# Results for crystals of space group P3m1: band gap and volume per atom

This table holds calculated band gap and volume per atom for 9 crystals of space group P3m1. The calculations used TPSS and were run in VASP.

| crystal | band gap (eV) | volume per atom (Å³) |
|---|---|---|
| Al2Ga3InSb6 | 0.00 | 30.607 |
| Zn2HgSeS2 | 0.15 | 23.069 |
| Al2Ga3InAs6 | 0.34 | 24.216 |
| Si3Ge | 0.43 | 20.639 |
| ZrSiC2 | 0.87 | 13.409 |
| Al2InN3 | 0.99 | 12.244 |
| Al2Ga3InP6 | 1.08 | 21.524 |
| YScInN3 | 1.20 | 12.989 |
| Al2GaN3 | 2.86 | 10.901 |

The band gap is largest for Al2GaN3 (2.86 eV) and smallest for Al2Ga3InSb6 (0.00 eV). The band gap and the volume per atom tend to move in opposite directions in this set. An exception to this is Al2Ga3InP6. Its band gap (1.08 eV) is larger than that of ZrSiC2 (0.87 eV), yet its volume per atom (21.524 Å³) is larger than the 13.409 Å³ of ZrSiC2.